Each row is one of 8 crystals of space group I-42m. The columns hold density and mean nearest-neighbour distance. The values come from PET-MAD-S 1.6 calculations run in UPET.

| crystal | density (g/cm³) | mean nearest-neighbour distance (Å) |
|---|---|---|
| Hg4TeS3 | 7.5 | 2.605 |
| Zn2InCuSe4 | 5.5 | 2.452 |
| Zn2AlAgSe4 | 5.1 | 2.442 |
| ScZn2CuS4 | 3.8 | 2.337 |
| ZrHf2SnO8 | 8.5 | 2.032 |
| LaAl2BiO6 | 7.7 | 2.017 |
| LuYGa2O6 | 7.7 | 2.009 |
| Na3VO4 | 2.6 | 1.933 |

Sorting by density gives no clear order in mean nearest-neighbour distance. The mean nearest-neighbour distance ranges from 1.933 Å for Na3VO4 to 2.605 Å for Hg4TeS3.